Density of states near the Fermi level and Fermi velocity of crystals of space group P3m1

The table lists the density of states near the Fermi level and Fermi velocity of 6 crystals of space group P3m1, calculated with PBEsol+D3(BJ) in GPAW. Structural relaxation was carried out beforehand with PBEsol. Mean atomic masses were computed from the formula of each crystal and are not results of the calculations.

```
crystal  mean atomic mass (u)  DOS within 0.2 eV of the Fermi level (states/eV per atom)  mean Fermi velocity (×10⁵ m/s)
AuBiS2                    118                                                      0.262                            5.26
AuBiTe2                   165                                                      0.294                            4.56
AuBiSe2                   141                                                      0.258                            4.46
GaCuSO                     45                                                      0.311                            3.58
GaInSbP                    84                                                      0.157                            3.38
MgSiAs2                    51                                                      0.247                            3.08
```

Crystals with a higher Fermi velocity tend to have a higher mean atomic mass, although not without exception. One deviation concerns AuBiS2 and AuBiTe2: with 5.26 ×10⁵ m/s against 4.56 ×10⁵ m/s, AuBiS2 has the higher Fermi velocity, yet its mean atomic mass, 118 u, is lower than the 165 u of AuBiTe2. AuBiS2 has the highest Fermi velocity of all entries, 5.26 ×10⁵ m/s, while MgSiAs2 has the lowest Fermi velocity, 3.08 ×10⁵ m/s.